### Volume per atom and density in a set of crystals of space group Pmc2_1

For 7 crystals of space group Pmc2_1, the volume per atom and density were calculated with MACE-MPA-0 using MACE. The results are collected in the following table. The mean atomic mass in the table is not a calculated result but follows directly from the chemical formula.

```json
[
  {"crystal": "PtIrGe2", "volume per atom (Å³)": 16.3, "mean atomic mass (u)": 133, "density (g/cm³)": 13.56},
  {"crystal": "ZnCdSnO4", "volume per atom (Å³)": 12.5, "mean atomic mass (u)": 51, "density (g/cm³)": 6.82},
  {"crystal": "HfTiSi2", "volume per atom (Å³)": 16.0, "mean atomic mass (u)": 71, "density (g/cm³)": 7.33},
  {"crystal": "ZrVSi2", "volume per atom (Å³)": 15.8, "mean atomic mass (u)": 50, "density (g/cm³)": 5.22},
  {"crystal": "CoCuSi2", "volume per atom (Å³)": 12.3, "mean atomic mass (u)": 45, "density (g/cm³)": 6.03},
  {"crystal": "ScBN2", "volume per atom (Å³)": 9.9, "mean atomic mass (u)": 21, "density (g/cm³)": 3.53},
  {"crystal": "AlIn3N4", "volume per atom (Å³)": 14.5, "mean atomic mass (u)": 53, "density (g/cm³)": 6.10}
]
```

The highest density in the table belongs to PtIrGe2 (13.56 g/cm³), whereas the lowest density is found for ScBN2 (3.53 g/cm³). Crystals with a higher mean atomic mass tend to have a higher density as well, although the relation is not strict.

Against this tendency, ZrVSi2 has a higher mean atomic mass than CoCuSi2 (50 u and 45 u) but a lower density (5.22 g/cm³ and 6.03 g/cm³). Although the atoms of ZrVSi2 are heavier than those of CoCuSi2, ZrVSi2 has the lower density. This follows entirely from the volume per atom, which is 15.8 Å³ for ZrVSi2 and 12.3 Å³ for CoCuSi2.